Table of density and mean nearest-neighbour distance for crystals of space group I4/mmm

The table lists the density and mean nearest-neighbour distance of 7 crystals of space group I4/mmm, calculated with MACE-MPA-0 in MACE.

```
crystal,density (g/cm³),mean nearest-neighbour distance (Å)
Cr4Al3,5.3,2.50
Ba4TaNbAl2O12,6.6,2.16
Sm2SbO2,7.1,2.54
CuAgSn,8.5,2.74
Co3Cu,8.9,2.51
ThRu2Ge2,10.4,2.62
MgHg2,10.4,3.02
```

MgHg2 has the largest mean nearest-neighbour distance in the table (3.02 Å). The smallest mean nearest-neighbour distance is found for Ba4TaNbAl2O12 (2.16 Å). There is a general tendency for the mean nearest-neighbour distance to be larger where the density is higher. Ba4TaNbAl2O12 and Cr4Al3 run against this tendency. Although the density of Ba4TaNbAl2O12 is higher, 6.6 g/cm³ as against 5.3 g/cm³, its mean nearest-neighbour distance (2.16 Å) is smaller than that of Cr4Al3 (2.50 Å).